**Calculated elastic constant C12, elastic constant C11 and minimum direct gap for crystals that contain oxygen**

Listed here are 8 crystals that contain oxygen together with their elastic constant C12, elastic constant C11 and minimum direct gap, which were obtained from PBEsol calculations in GPAW 26.7.0.

```
crystal,structure,C12 (GPa),C11 (GPa),minimum direct gap (eV)
CaTaNO2,P4/mmm,82,459,0.357
ScTaO4,I4_1md,25,447,3.497
ScInO3,P3m1,163,276,2.228
ZrO2,P4_2/mnm,183,255,3.611
ZrO2,rutile,183,255,3.611
LaLuO3,P-3m1,156,219,3.953
CsAlO2,Fd-3m,84,126,4.322
K3NaTe2O6,P-3,26,58,3.819
```

- The smallest minimum direct gap is found for CaTaNO2 (0.357 eV), the largest minimum direct gap for CsAlO2 (4.322 eV).
- Crystals with a higher elastic constant C11 tend to have a smaller minimum direct gap.
- Compared with ScInO3, ScTaO4 has a higher elastic constant C11 (447 GPa vs. 276 GPa) and still a larger minimum direct gap (3.497 eV vs. 2.228 eV), contrary to the trend.